We calculated the mean nearest-neighbour distance, density and band gap of 19 crystals that contain selenium with LDA in CP2K, and the table summarizes the results.

```
crystal         structure  mean nearest-neighbour distance (Å)  density (g/cm³)  band gap (eV)
Cd4TeSeS2            Pmm2                               2.5730            5.485           0.29
Mg4Se3S             Pm-3m                               2.6894            3.908           1.64
Ga2CuAgTe2SeS          P1                               2.3943            5.832           0.19
Mg6Te5Se             Cmmm                               2.8585            4.782           0.29
GaCd2AgSe2S2         Fmm2                               2.3988            5.417           0.52
Fe2SeS               P4mm                               2.1597            5.683           0.00
Mg4CdTe4Se           R-3m                               2.9069            5.320           0.00
Cd4TeSe3             Pmm2                               2.6376            5.838           0.25
Cd3Te2Se             C2/m                               2.8666            7.418           0.00
ZnHgTeSe             Pmm2                               2.5459            7.114           0.00
Al6In2Te2Se3S3       P3m1                               2.4937            4.035           0.70
Ge2SeS3              P3m1                               2.4203            4.625           0.00
In2SeS             P4/mmm                               2.8162            6.227           0.00
Hg3SeS2              P3m1                               2.5401            7.968           0.00
Zn2SeS             P4/nmm                               2.4756            6.008           0.00
ZrSnSe4              P3m1                               2.6739            5.902           0.23
Zn3Cd2Se5             R3m                               2.4580            5.646           0.61
Ge3Se4S2             P3m1                               2.4840            5.350           0.00
TeSe5                  C2                               2.5025            5.872           0.23
```

Mg4CdTe4Se has the largest mean nearest-neighbour distance in the table (2.9069 Å), and Fe2SeS the smallest (2.1597 Å). For this set of crystals, the mean nearest-neighbour distance does not follow the density in any obvious way. GaCd2AgSe2S2 and Mg4CdTe4Se have nearly the same density (5.417 g/cm³ and 5.320 g/cm³) but clearly different mean nearest-neighbour distances: 2.3988 Å and 2.9069 Å.

The band gaps here come from LDA, which usually gives smaller values than measurement.